## The defect formation energy and maximum gap near the Fermi level of point defects in crystals that contain magnesium from calculation

The table lists the defect formation energy and maximum gap near the Fermi level of 18 point defects in crystals that contain magnesium. All values were calculated with PBE in GPAW.

| crystal | crystal structure | defect | defect formation energy (eV) | max. gap near the Fermi level (eV) |
|---|---|---|---|---|
| MgZn4O5 | Cm | O interstitial, cell of 31 atoms | 1.67 | 1.1 |
| MgZnO2 | P3m1 | Mg-on-Zn antisite (site 2 of 4), cell of 48 atoms | -2.43 | 1.6 |
| Mg3Zn4O7 | R3m | O vacancy (site 1 of 7), cell of 41 atoms | 4.22 | 0.9 |
| Mg2SeS | R-3m | Se-on-S antisite, cell of 28 atoms | 0.42 | 2.0 |
| SrMg2As2 | P-3m1 | As vacancy, −3% biaxial strain in the (0001) plane, cell of 29 atoms | 3.54 | 1.2 |
| MgGeSeS | R3m | Se vacancy, cell of 27 atoms | 2.17 | 0.9 |
| MgAlInO4 | R3m | O vacancy (next to 1 Al and 3 Mg), cell of 27 atoms | 6.13 | 1.4 |
| MgZn3O4 | R3m | Zn interstitial, cell of 33 atoms | 3.68 | 0.7 |
| MgGeO3 | R32 | Ge-on-Mg antisite, cell of 40 atoms | 5.14 | 2.0 |
| MgO | R-3m | O vacancy, −2.4% biaxial strain in the (111) plane, cell of 31 atoms | 1.34 | 3.3 |
| MgHgS2 | P3m1 | S vacancy (next to 3 Hg and 1 Mg), cell of 35 atoms | 1.48 | 1.4 |
| Mg2SnPb3S6 | P3m1 | Mg vacancy (site 1 of 2), cell of 35 atoms | 2.66 | 0.5 |
| Mg4SiSnO8 | F-43m | Sn-on-Mg antisite, cell of 28 atoms | 5.18 | 1.4 |
| MgCdSn2O6 | R3 | Mg interstitial, cell of 41 atoms | 0.40 | 1.5 |
| MgZn5O6 | P3m1 | Mg-on-Zn antisite (site 5 of 5), cell of 36 atoms | -2.42 | 1.1 |
| MgCdS2 | P3m1 | S vacancy (next to 3 Cd and 1 Mg), cell of 35 atoms | 2.69 | 1.9 |
| MgZnGeO4 | I2_12_12_1 | Mg vacancy, cell of 27 atoms | 8.92 | 2.5 |
| Mg3PN | Pnma | P-on-N antisite, cell of 40 atoms | 2.49 | 1.3 |

No crystal in the table exceeds the maximum gap near the Fermi level of the O vacancy in MgO, which is 3.3 eV. None falls below that of the Mg vacancy in Mg2SnPb3S6, which is 0.5 eV. The maximum gap near the Fermi level and the defect formation energy show no clear relation in this table.

All defects are taken as neutral. Atoms are exchanged with the pure elements.